# On the transverse speed of sound, maximum zone-centre phonon frequency without LO shift and longitudinal speed of sound of crystals that contain zirconium

Calculations with PET-OMAD-S in UPET 0.3.1 provide the transverse speed of sound, maximum zone-centre phonon frequency without LO shift and longitudinal speed of sound of the 17 crystals that contain zirconium gathered in the table below. The mean atomic mass is listed alongside the calculated values, although it follows simply from the composition given by the formula.

| crystal | transverse speed of sound (km/s) | max. phonon at Γ, no LO shift (cm⁻¹) | mean atomic mass (u) | longitudinal speed of sound (km/s) |
|---|---|---|---|---|
| Zr2VCN2 (I4mm) | 4.535 | 670.31 | 46 | 7.9 |
| ZrCu2N2 (P-3m1) | 3.147 | 478.34 | 49 | 6.1 |
| Zr4CN3 (Pm-3m) | 4.418 | 550.70 | 52 | 7.6 |
| ZrNbN2 (Pmm2) | 4.487 | 547.76 | 53 | 7.8 |
| ZrHfO4 (I4_1/a) | 3.019 | 690.86 | 56 | 5.8 |
| ZrAlNi2 (Heusler) | 2.289 | 285.28 | 59 | 5.3 |
| ZrNiSi (Pnma) | 3.744 | 400.51 | 59 | 6.5 |
| Zr5HfN6 (C2/m) | 4.019 | 539.39 | 60 | 7.1 |
| ZrMoSi2 (Pmmm) | 3.282 | 431.16 | 61 | 6.3 |
| Zr2HfCN2 (P3m1) | 3.992 | 602.00 | 67 | 6.8 |
| ZrHfNbN3 (P3m1) | 3.752 | 559.83 | 67 | 6.7 |
| ZrHf2MoN4 (P3m1) | 3.425 | 512.49 | 75 | 6.2 |
| ZrPdSi (Pnma) | 3.333 | 356.54 | 75 | 5.9 |
| Zr2Hf3N5 (Immm) | 3.612 | 561.38 | 79 | 6.3 |
| ZrHf3CN3 (Amm2) | 3.621 | 640.11 | 85 | 6.2 |
| ZrCu2Bi2 (P-3m1) | 1.383 | 203.52 | 127 | 2.6 |
| ZrW2 (cubic Laves) | 2.278 | 260.98 | 153 | 4.7 |

The longitudinal speed of sound and the transverse speed of sound tend to go together: where the longitudinal speed of sound is higher, the transverse speed of sound is mostly higher as well. The tendency does not hold everywhere. Compared with ZrHf2MoN4, ZrMoSi2 has the higher longitudinal speed of sound (6.3 km/s against 6.2 km/s) but a transverse speed of sound that is lower, 3.282 km/s against 3.425 km/s. Among the 10 crystals that contain nitrogen, the transverse speed of sound is 3.901 km/s on average, while the remaining crystals give a mean of 2.761 km/s. Among these crystals the transverse speed of sound is highest for Zr2VCN2, at 4.535 km/s, and lowest for ZrCu2Bi2, at 1.383 km/s. It should be kept in mind that such calculations say nothing about whether every one of these crystals can be made. Some exist only on paper.